Lattice parameter b, maximum zone-centre phonon frequency without LO shift and density for a set of crystals of space group P2/m that contain sulfur

The table lists the lattice parameter b, maximum zone-centre phonon frequency without LO shift and density of 17 crystals of space group P2/m that contain sulfur, calculated with PET-OMat-S in UPET 0.3.1.

| crystal | b (Å) | max. phonon at Γ, no LO shift (cm⁻¹) | density (g/cm³) |
|---|---|---|---|
| Sn4Te2SeS | 4.38 | 141.9 | 5.92 |
| Ge3SeS2 | 3.90 | 221.1 | 4.75 |
| PdSnTe2S2 | 3.81 | 281.0 | 5.93 |
| ZrPdTe2S2 | 3.74 | 293.0 | 5.90 |
| VPdTe2S2 | 3.64 | 311.2 | 5.86 |
| PdPtTe2S2 | 3.79 | 317.6 | 7.51 |
| CrAgSnS4 | 3.65 | 321.4 | 4.54 |
| NaCrTeS4 | 3.70 | 323.2 | 3.28 |
| ScGaSeS2 | 3.55 | 355.0 | 3.77 |
| NaCrMoS4 | 3.40 | 358.4 | 3.50 |
| NaNbCrS4 | 3.46 | 372.8 | 3.36 |
| Li2TiNiS4 | 3.38 | 418.7 | 3.24 |
| ScAlSeS2 | 3.50 | 428.3 | 3.18 |
| LiNiSe2S2 | 3.72 | 442.5 | 4.37 |
| MnReS4 | 3.27 | 442.8 | 6.73 |
| CrMoC2S2 | 3.04 | 712.8 | 4.87 |
| WMoSO9 | 3.77 | 883.6 | 4.67 |

In most pairs of crystals, the one with the larger lattice parameter b has the lower maximum zone-centre phonon frequency without LO shift. The trend fails for WMoSO9 against NaCrMoS4. With the larger lattice parameter b (3.77 Å against 3.40 Å), WMoSO9 has the higher maximum zone-centre phonon frequency without LO shift (883.6 cm⁻¹ against 358.4 cm⁻¹). Sn4Te2SeS has the largest lattice parameter b in the table, 4.38 Å, and CrMoC2S2 the smallest, 3.04 Å.